**Films with (100) faces that contain silicon, calculated density of states near the Fermi level and work function**

Below are the calculated density of states near the Fermi level and work function of 21 films with (100) faces that contain silicon. All values were obtained with PBEsol in VASP. All structures were relaxed with PBE before these calculations.

```
crystal               crystal structure                     film  DOS within 0.2 eV of the Fermi level (states/eV per atom)  work function (eV)
Ni2SiGe(100)                     Pmn2_1                   10.2 Å                                                      0.393               4.762
LaIr2Si2(100)                    I4/mmm                    8.3 Å                                                      0.438               4.109
NiPdSiGe(100)                         –   8 Å, Ge at the surface                                                      0.442               4.669
HfPtSi2(100)                     Pmn2_1                    6.2 Å                                                      0.446               4.452
ZrHf2NbSi4(100)                       –  11 Å, Nb at the surface                                                      0.484               4.123
TaWSi2Ge2(100)                     C2/m                   16.4 Å                                                      0.499               4.314
TiPtSi2(100)                     Pmn2_1                    8.1 Å                                                      0.503               4.479
Ni5Pd5Pt2Si5Ge3(100)                  –   8 Å, Pt at the surface                                                      0.535               4.933
YPt2Si2(100)                     P4/nmm                    4.2 Å                                                      0.573               4.399
TaIrSi2(100)                     Pmn2_1                    8.3 Å                                                      0.573               4.773
TaWSi2GeSn(100)                       –   8 Å, Sn at the surface                                                      0.583               4.588
MoSiGe(100)                        I4mm                   11.5 Å                                                      0.602               4.786
Co2SiGe(100)                       C2/m                   11.6 Å                                                      0.680               4.528
Ti2SiGe3(100)                        C2                    6.5 Å                                                      0.681               4.330
TiSi2(100)                         Fddd                    6.0 Å                                                      0.715               4.048
NiSi(100)                          Pnma                    5.2 Å                                                      0.722               4.986
TaWSi4(100)                        Cmmm                    6.9 Å                                                      0.725               4.340
WMoSi4(100)                        Cmmm                    4.6 Å                                                      0.743               4.367
HfCoNiSi2(100)                    I-4m2                    5.6 Å                                                      0.960               4.655
Ti2CoNiSi2(100)                  Pmn2_1                    7.3 Å                                                      1.097               4.521
TiVCo2Si2(100)                   Pmn2_1                    7.2 Å                                                      1.183               4.612
```

NiSi(100) shows the largest work function, 4.986 eV, while TiSi2(100) shows the smallest work function, 4.048 eV. In these data, the density of states near the Fermi level gives no clear indication of the work function. The density of states near the Fermi level of TiSi2(100) (0.715 states/eV per atom) is close to that of NiSi(100) (0.722 states/eV per atom), whereas the work function differs markedly, at 4.048 eV and 4.986 eV. The mean work function is 4.754 eV among the 6 crystals that contain nickel and 4.417 eV among the others.